### Table of Fermi velocity, density and mean nearest-neighbour distance for crystals of space group I4/mmm

The table below lists the Fermi velocity, density and mean nearest-neighbour distance of 7 crystals of space group I4/mmm, all calculated with PBEsol in CP2K.

```
crystal  mean Fermi velocity (×10⁵ m/s)  density (g/cm³)  mean nearest-neighbour distance (Å)
VAl3                               2.14            3.768                                2.652
Ti2Cd                              2.95            6.516                                2.805
ZrPd2                              4.14            9.949                                2.802
LiHf2                              4.17            9.674                                3.025
Pd                                 4.22           11.901                                2.694
Hf2Ag                              4.65           12.856                                2.971
TaPd3                              5.36           13.825                                2.747
```

Of all the entries, LiHf2 comes out with the largest mean nearest-neighbour distance (3.025 Å) and VAl3 with the smallest mean nearest-neighbour distance (2.652 Å). There is no clear trend linking the Fermi velocity to the mean nearest-neighbour distance in this set.